Results for crystals of the CsCl type: shear modulus, Fermi velocity and volume per atom

The table lists the shear modulus, Fermi velocity and volume per atom of 6 crystals of the CsCl type, calculated with vdW-DF-cx in SIESTA 5.4.2.

```
crystal,shear modulus (GPa),mean Fermi velocity (×10⁵ m/s),volume per atom (Å³)
MnCo,109,3.1,11.23
AlCo,112,3.0,11.48
VMn,138,5.1,11.51
VFe,67,2.8,11.54
FeRh,78,3.0,13.22
LuAu,47,7.2,21.05
```

A higher shear modulus generally went together with a smaller volume per atom. VMn was an exception when compared with MnCo. Its shear modulus was higher, 138 GPa against 109 GPa, and yet its volume per atom was larger, 11.51 Å³ against 11.23 Å³.